# Summary: defect formation energy, density of states near the Fermi level and outward shift of the neighbours of point defects in crystals that contain silicon

For 11 point defects in crystals that contain silicon I computed the defect formation energy, density of states near the Fermi level and outward shift of the neighbours with PBE in the unnamed plane-wave code. The table gives the results.

| crystal | crystal structure | defect | defect formation energy (eV) | DOS within 0.4 eV of the Fermi level (states/eV per atom) | mean outward shift of neighbours (Å) |
|---|---|---|---|---|---|
| VWSi2Ge2 | Amm2 | V-on-W antisite, cell of 36 atoms | -0.4 | 0.4 | -0.028 |
| SiGe2Pb | P3m1 | Pb vacancy (next to 4 Ge), cell of 31 atoms | 0.6 | 0.3 | -0.649 |
| Ti2SiGe | Pmmm | Ti-on-Si antisite, −1.2% biaxial strain in the (100) plane, cell of 32 atoms | 0.6 | 0.8 | -0.005 |
| FeCoSi4 | R-3m | Fe-on-Co antisite, cell of 24 atoms | 0.7 | 0.6 | -0.001 |
| SiGe2Sn | Pm | Ge vacancy (site 1 of 6), cell of 23 atoms | 1.1 | 0.2 | -0.547 |
| Co2Ni2SiGe | Pm | Co-on-Ge antisite (next to 6 Co and 4 Ni), cell of 24 atoms | 1.3 | 0.9 | -0.017 |
| PdPtSiGe | Pmc2_1 | Pt vacancy, cell of 31 atoms | 1.4 | 0.3 | -0.095 |
| GdPdRuSi2 | I-4m2 | Si-on-Pd antisite, cell of 25 atoms | 1.8 | 0.6 | 0.029 |
| NiPtSiGe | P2_1/m | Pt vacancy, cell of 31 atoms | 2.0 | 0.4 | -0.081 |
| NiPd2PtSi4 | Pm | Pd vacancy (next to 2 Pd, 2 Pt and 6 Si), cell of 31 atoms | 2.0 | 0.3 | -0.082 |
| TiReSi | P-62m | Re-on-Si antisite (6-fold site), cell of 27 atoms | 3.7 | 0.4 | 0.082 |

- As a tendency, I see a higher density of states near the Fermi level in the crystals whose outward shift of the neighbours is larger.
- An exception to this tendency: the Re-on-Si antisite in TiReSi has an outward shift of the neighbours of 0.082 Å, above the -0.017 Å of the Co-on-Ge antisite in Co2Ni2SiGe, but its density of states near the Fermi level (0.4 states/eV per atom) is lower than that of the Co-on-Ge antisite in Co2Ni2SiGe (0.9 states/eV per atom).
- Of all entries, the Re-on-Si antisite in TiReSi shows the largest outward shift of the neighbours, at 0.082 Å, while the smallest outward shift of the neighbours belongs to the Pb vacancy in SiGe2Pb, at -0.649 Å.
- Averaged over the 7 crystals that contain germanium, the outward shift of the neighbours is -0.203 Å, against 0.007 Å for the rest.

Defect energies here are for neutral defects, with atoms exchanged with the pure elements.